Crystals of space group P2/m: calculated transverse speed of sound, shear modulus and longitudinal speed of sound

For 18 crystals of space group P2/m, the transverse speed of sound, shear modulus and longitudinal speed of sound were calculated with MACE-MPA-0, using MACE 0.3.16, and are summarised in the table.

```
crystal       transverse speed of sound (km/s)  shear modulus (GPa)  longitudinal speed of sound (km/s)
Ti3GeO8                                    4.8               104.45                                 8.5
ZrTiV2N4                                   4.2               109.63                                 7.8
FeNiS4                                     3.9                74.19                                 6.8
MnFe2Co2Ni7                                3.4                99.01                                 6.2
NbMoAs4                                    3.3                84.40                                 5.9
Hf3NbO8                                    3.3                88.00                                 6.3
CoNi2Pt                                    2.9               104.64                                 5.4
MgZn4CdO6                                  2.9                53.14                                 6.0
Y4SbClO4                                   2.6                34.59                                 4.8
Co2PdRuSi8                                 2.6                35.57                                 6.3
ScInCu2O4                                  2.6                34.83                                 5.6
MnFe3NiPt3                                 2.5                82.57                                 4.9
Fe5Co2NiPt2                                2.5                69.21                                 5.0
Co3NiTe4                                   2.3                45.04                                 4.2
Mg3Sn3Se2S4                                2.2                20.92                                 4.1
Y2Sc2AlInSb6                               2.2                26.86                                 4.0
ZrNb3                                      1.6                21.21                                 4.6
LiGa2Cd                                    1.0                 5.54                                 2.8
```

The transverse speed of sound is highest for Ti3GeO8, with 4.8 km/s, and lowest for LiGa2Cd, with 1.0 km/s. On the whole, the longitudinal speed of sound is higher where the transverse speed of sound is higher, although the tendency is not strict.

An exception is seen for NbMoAs4 and Co2PdRuSi8: NbMoAs4 has the higher transverse speed of sound of the two (3.3 km/s against 2.6 km/s), yet its longitudinal speed of sound is lower (5.9 km/s against 6.3 km/s). A further exception is found for Y4SbClO4 and Fe5Co2NiPt2: Y4SbClO4 has the higher transverse speed of sound (2.6 km/s against 2.5 km/s), yet its longitudinal speed of sound is lower (4.8 km/s against 5.0 km/s).